## Calculated distance to the site's neighbours and change in volume per atom of magnesium-doped crystals

The following table contains calculated values of distance to the site's neighbours and change in volume per atom for 8 magnesium-doped crystals. The calculations were carried out in UPET 0.3.1 with PET-OMat-S.

```
crystal     crystal structure                      defect  mean distance to neighbours (Å)  change in volume (%)
GaAlN2                  P-4m2  Mg-doped, cell of 32 atoms                            2.058                  1.83
ScAlGa2O6                  R3  Mg-doped, cell of 40 atoms                            2.097                  0.43
Al2GaIn3N6                 Cm  Mg-doped, cell of 36 atoms                            2.119                  1.39
TaMn2                P6_3/mmc  Mg-doped, cell of 36 atoms                            2.526                  1.21
Al3As2P                    Cm  Mg-doped, cell of 36 atoms                            2.559                  1.14
AlInAs2                    Cm  Mg-doped, cell of 24 atoms                            2.585                 -0.57
Cu                        fcc  Mg-doped, cell of 27 atoms                            2.600                  1.72
TiNbGe4                  Amm2  Mg-doped, cell of 30 atoms                            2.849                  1.53
```

For Mg-doped GaAlN2, the change in volume per atom is largest in the table, at 1.83 %. For Mg-doped AlInAs2, it is smallest, at -0.57 %. No clear relation between distance to the site's neighbours and change in volume per atom can be seen in this table. Mg-doped Al3As2P and Mg-doped AlInAs2 have nearly the same distance to the site's neighbours, 2.559 Å and 2.585 Å, but clearly different values of change in volume per atom: 1.14 % for Mg-doped Al3As2P and -0.57 % for Mg-doped AlInAs2.